For 10 crystals that contain thulium I calculated the band gap on the k-point mesh and net spin moment per atom outside the frozen 4f shells with r2SCAN, using VASP, and the following table sets out the results. The geometries used here come from an earlier relaxation with PBE+U, which is a different method. Gaps under 0.1 eV are given as zero. The column with the mean atomic mass needs no calculation, since the formula already fixes it.

```
crystal              mean atomic mass (u)  gap on the k-point mesh (eV)  net moment per atom, without frozen 4f (μB)
Tm2V2O7 (Fd-3m)                      50.2                           0.0                                        0.182
BaTmMn2O6 (Pmn2_1)                   51.2                           0.0                                        0.700
BaTmFe4O7 (P1)                       49.4                           0.0                                        0.075
CaTmMn2O6 (Pmc2_1)                   41.5                           0.0                                        0.700
TmV3CdO8 (Cc)                        43.2                           0.4                                        0.308
Tm2Mn3Sb3O14 (C2/m)                  49.6                           0.8                                        0.182
Tm2Mn2O7 (Fd-3m)                     50.9                           1.6                                        0.545
NaTm4CrO8 (Cmmm)                     62.8                           2.0                                        0.000
TmFeGe2O7 (C2/m)                     43.8                           2.0                                        0.000
BaTm2MnO5 (I4/mcm)                   67.8                           2.6                                        0.000
```

The mean net spin moment per atom outside the frozen 4f shells is 0.425 μB for the 5 crystals that contain manganese and 0.113 μB for all others. Where the band gap on the k-point mesh is larger, the net spin moment per atom outside the frozen 4f shells is mostly smaller. Compare Tm2Mn2O7 and BaTmFe4O7. The band gap on the k-point mesh is 1.6 eV for Tm2Mn2O7 and 0.0 eV for BaTmFe4O7, the net spin moment per atom outside the frozen 4f shells 0.545 μB and 0.075 μB. Here the crystal with the larger band gap on the k-point mesh has the larger net spin moment per atom outside the frozen 4f shells, contrary to the trend.